VASP calculations at the PBE level gave the elastic constant C13, shear modulus, maximum zone-centre phonon frequency without LO shift and effective electron mass of 7 crystals of space group P-6m2 shown in the table.

| crystal | C13 (GPa) | shear modulus (GPa) | max. phonon at Γ, no LO shift (cm⁻¹) | electron mass (mₑ) |
|---|---|---|---|---|
| Y2Te2Se | 10.51 | 13 | 245.6 | 0.955 |
| Y2Te2S | 12.24 | 16 | 319.6 | 0.839 |
| Y2Te2O | 18.92 | 21 | 291.0 | 0.484 |
| Cs3IBr2 | 6.12 | 4 | 90.2 | 0.389 |
| In3I2Br | 13.25 | 5 | 95.6 | 0.212 |
| LuGaIn2O6 | 95.11 | 54 | 656.3 | 0.208 |
| CaZnO2 | 64.68 | 34 | 499.7 | 0.192 |

The elastic constant C13 ranges from 6.12 GPa for Cs3IBr2 to 95.11 GPa for LuGaIn2O6. For most crystals in the table, a higher shear modulus corresponds to a higher elastic constant C13. One exception is Y2Te2Se. Its shear modulus is higher than that of In3I2Br (13 GPa against 5 GPa), but its elastic constant C13, 10.51 GPa, is lower than that of In3I2Br, 13.25 GPa. The mean elastic constant C13 is 59.57 GPa for the 3 crystals that contain oxygen and 10.53 GPa for all other crystals in the table. In the series Y2Te2O 18.92 GPa, Y2Te2S 12.24 GPa, Y2Te2Se 10.51 GPa, one element is replaced by the next one down its group, and the elastic constant C13 decreases at every step.